**Exercise: defect formation energy and gap between filled and empty levels across selenium vacancies in crystals that contain selenium**

The table below lists the calculated defect formation energy and gap between filled and empty levels of 13 selenium vacancies in crystals that contain selenium, obtained with PBE in GPAW 26.7.0.

| crystal | crystal structure | defect | defect formation energy (eV) | gap between filled and empty levels (eV) |
|---|---|---|---|---|
| Cd4SeS3 | P-43m | Se vacancy, cell of 31 atoms | 2.73 | 1.46 |
| Zn3Se2S | P3m1 | Se vacancy (site 2 of 2), cell of 23 atoms | 3.36 | 1.28 |
| Al2GaInSe4 | – | Se vacancy (next to 2 Al and 1 Ga), sheet, cell of 31 atoms | 3.23 | 1.12 |
| Ge2SeS | – | Se vacancy, sheet, cell of 31 atoms | 1.96 | 0.98 |
| Zn2TeSe | P3m1 | Se vacancy (site 1 of 3), cell of 35 atoms | 3.19 | 0.91 |
| Sb2Se3 | – | Se vacancy (site 2 of 3), sheet, cell of 29 atoms | 1.31 | 0.58 |
| KAg3Se2 | C2/m | Se vacancy (site 2 of 2), cell of 35 atoms | 1.48 | 0.55 |
| Sb2Te2Se | Pm | Se vacancy (3-fold site), cell of 29 atoms | 1.32 | 0.20 |
| Pb2TeSe | R-3m | Se vacancy, cell of 31 atoms | 2.27 | 0.05 |
| SnPbTeSe2 | – | Se vacancy (next to 3 Sn), sheet, cell of 34 atoms | 0.63 | 0.02 |
| SnSe2 | – | Se vacancy, sheet, cell of 35 atoms | 1.14 | 0.00 |
| InCuSe2 | P3m1 | Se vacancy (next to 1 Cu and 3 In), cell of 35 atoms | 1.63 | 0.00 |
| LiSbSe2 | P2_1/m | Se vacancy (1-fold site), cell of 31 atoms | 1.33 | 0.00 |

The 3 crystals that contain sulfur have a mean gap between filled and empty levels of 1.24 eV. The others average 0.34 eV. As a rule, though not without exceptions, a higher defect formation energy goes together with a larger gap between filled and empty levels in this table. Compare the Se vacancy in InCuSe2 with the Se vacancy in Sb2Se3. With 1.63 eV against 1.31 eV, the Se vacancy in InCuSe2 has the higher defect formation energy, and still its gap between filled and empty levels is smaller: 0.00 eV against 0.58 eV. Likewise, compare the Se vacancy in Al2GaInSe4 with the Se vacancy in Cd4SeS3. The defect formation energy of the Se vacancy in Al2GaInSe4 is higher (3.23 eV versus 2.73 eV), and still its gap between filled and empty levels of 1.12 eV is smaller than that of the Se vacancy in Cd4SeS3, which is 1.46 eV. Here the defects carry no charge, and the energies assume atoms are exchanged with the pure elements.